Crystals of three elements: calculated minimum direct gaps

For 18 crystals of three elements I calculated the minimum direct gaps with mBJ, running the calculations in VASP. The results are in the table that follows. For the structures themselves I relied on a prior relaxation with PBE. The mean atomic mass is not a result of the calculations. It follows from the formula.

```
crystal   structure  minimum direct gap (eV)  mean atomic mass (u)
GaAl3As4         Pm                     1.81                  56.3
Si5GeN8          Pm                     5.17                  23.2
Ti2SnO6        C222                     4.57                  34.5
Bi3SbO7         P-1                     3.18                  78.2
Zr2GeO6          C2                     6.06                  39.0
GaAl3N4          Cm                     4.49                  25.8
LuYO3          P3m1                     6.28                  62.4
Zn4CdSe5      I-4m2                     2.40                  76.9
InSbTe3          Cc                     0.99                 123.9
MgCuF3         P2/m                     2.81                  29.0
SrMgH4       Cmc2_1                     4.95                  19.3
Rb2PbO3      Cmc2_1                     2.56                  71.0
GaAlSb2       P-4m2                     1.04                  85.1
Al3GaO6          R3                     6.47                  24.7
MgCd3Te4       P3m1                     1.90                 109.0
Si3Ge3N8       Imm2                     3.40                  29.6
AlCoO3          R-3                     3.89                  26.8
GaIn5N6        P3m1                     0.84                  60.7
```

- On the whole, the mean atomic mass is lower where the minimum direct gap is larger, though not in every case.
- Compare LuYO3 with MgCuF3. Although LuYO3 has the larger minimum direct gap, 6.28 eV against 2.81 eV, its mean atomic mass of 62.4 u is higher than that of MgCuF3, 29.0 u.
- A further exception is Bi3SbO7. Its minimum direct gap is larger than that of GaAl3As4 (3.18 eV against 1.81 eV), yet its mean atomic mass is higher (78.2 u against 56.3 u).
- The 3 crystals that contain antimony have a mean minimum direct gap of 1.74 eV, the others one of 3.84 eV.
- The largest minimum direct gap in the table belongs to Al3GaO6, at 6.47 eV, and the smallest to GaIn5N6, at 0.84 eV.